Each of the 11 point defects in crystals that contain titanium in the table has its maximum shift of a host atom, defect formation energy and density of states near the Fermi level listed, as calculated with PBE in the unnamed code.

| crystal | crystal structure | defect | max. shift of a host atom (Å) | defect formation energy (eV) | DOS within 0.4 eV of the Fermi level (states/eV per atom) |
|---|---|---|---|---|---|
| Ti2Ta2NbC5 | Cm | Nb-on-Ti antisite (site 1 of 2), cell of 30 atoms | 0.030 | 0.755 | 0.316 |
| Ti | hcp | O interstitial, cell of 37 atoms | 0.041 | -5.548 | 1.194 |
| TiMn2B6 | R-3m | H interstitial, cell of 37 atoms | 0.073 | 1.865 | 0.442 |
| Ti2SiGe | P2/m | Si-on-Ge antisite, cell of 24 atoms | 0.081 | -0.116 | 0.661 |
| TiCoNiSi6 | P3m1 | H interstitial, cell of 37 atoms | 0.092 | 0.460 | 0.300 |
| Ti2TaVSi4 | Pmm2 | Ta-on-V antisite, cell of 32 atoms | 0.140 | 0.048 | 0.558 |
| TiNb3C2N2 | P-6m2 | N vacancy, cell of 31 atoms | 0.146 | 2.000 | 0.432 |
| Hf3TiC2N2 | P4mm | C vacancy (next to 5 Hf and 1 Ti), cell of 31 atoms | 0.157 | 1.784 | 0.308 |
| TiVCo2Si2 | Pmn2_1 | Si-on-Co antisite (site 2 of 2), cell of 24 atoms | 0.157 | 0.759 | 0.739 |
| Ti2HgC2 | P4mm | C-on-Hg antisite, cell of 40 atoms | 0.390 | 2.680 | 0.356 |
| TiSe | Pnma | Se interstitial, cell of 33 atoms | 1.957 | 6.036 | 0.667 |

No crystal here exceeds the density of states near the Fermi level of the O interstitial in Ti, which is 1.194 states/eV per atom, and none falls below that of the H interstitial in TiCoNiSi6, which is 0.300 states/eV per atom. For these crystals, the density of states near the Fermi level and the defect formation energy show no evident connection. For the 4 crystals that contain carbon, the mean density of states near the Fermi level is 0.353 states/eV per atom. For all other crystals it is 0.652 states/eV per atom. Here the defects carry no charge, and their energies refer to exchange of atoms with the pure elements.